For 11 crystals of space group Fm-3m we have calculated the minimum optical phonon frequency and mean nearest-neighbour distance with MACE-MPA-0, using MACE 0.3.16, and the results are collected in the following table.

```
crystal    min. optical phonon at Γ (cm⁻¹)  mean nearest-neighbour distance (Å)
CaLaBi2O6                           -292.1                                 2.38
La2ScInO6                           -283.2                                 2.21
Ca2RuBiO6                           -247.7                                 2.19
Ca2TiPbO6                           -235.7                                 2.15
TaAlGe2O6                           -234.4                                 2.07
NbSnPb2O6                           -164.5                                 2.22
NaTa2BiO6                            -93.0                                 2.18
FeIr7                                 88.6                                 2.72
Ba2NbRuO6                            114.4                                 2.21
FePd3                                124.1                                 2.69
Sr2FeH6                              136.5                                 1.84
```

The mean nearest-neighbour distance is largest for FeIr7, where it reaches 2.72 Å, and smallest for Sr2FeH6, where it comes to 1.84 Å. Setting the minimum optical phonon frequency beside the mean nearest-neighbour distance, we see no recognizable trend in the values of this table. The phonon table uses negative numbers to mark imaginary frequencies. Wherever such a value appears, the structure is not stable in this form.